**Crystals of two elements: volume per atom and formation energy**

This table reports calculated volume per atom and formation energy for 19 crystals of two elements. The calculations were made with PBEsol in the unnamed code.

```
crystal             volume per atom (Å³)  formation energy (eV/atom)
GdFe5 (P6/mmm)                     13.54                       0.003
HgTe5 (Pmna)                       30.94                       0.104
CaO2 (I4_1/amd)                    16.41                      −1.298
CrRh3 (Cu3Au type)                 13.07                      −0.118
Hf2Co (I4/mcm)                     17.33                      −0.312
PtSi (zinc blende)                 19.37                      −0.360
CoPd (WC type)                     12.78                       0.110
Fe2N3 (P-3m1)                       8.05                       0.081
Co5Pd (P-3m1)                      11.22                       0.062
MoSn2 (I4/mmm)                     19.11                       0.040
Al3Co (P6_3/mmc)                   13.75                      −0.410
AlPt7 (Fm-3m)                      14.83                      −0.346
Rh2Ir (Immm)                       13.67                      −0.023
TiAg (P-3m1)                       16.70                       0.031
Ni6Pt (R-3m)                       11.32                       0.049
Al4Cu (Ccce)                       16.53                       0.003
HfH2 (I4/mmm)                       8.47                      −0.581
Ga2Au (CdI2 type)                  17.31                      −0.132
Pd5Mo (P-62m)                      14.53                      −0.084
```

Of the crystals in the table, CoPd has the highest formation energy (0.110 eV/atom) and CaO2 the lowest (−1.298 eV/atom). No clear trend links the volumes per atom in the table to the formation energies. With a volume per atom of 16.41 Å³, CaO2 is close to TiAg at 16.70 Å³. Their formation energies, −1.298 eV/atom and 0.031 eV/atom, are clearly different.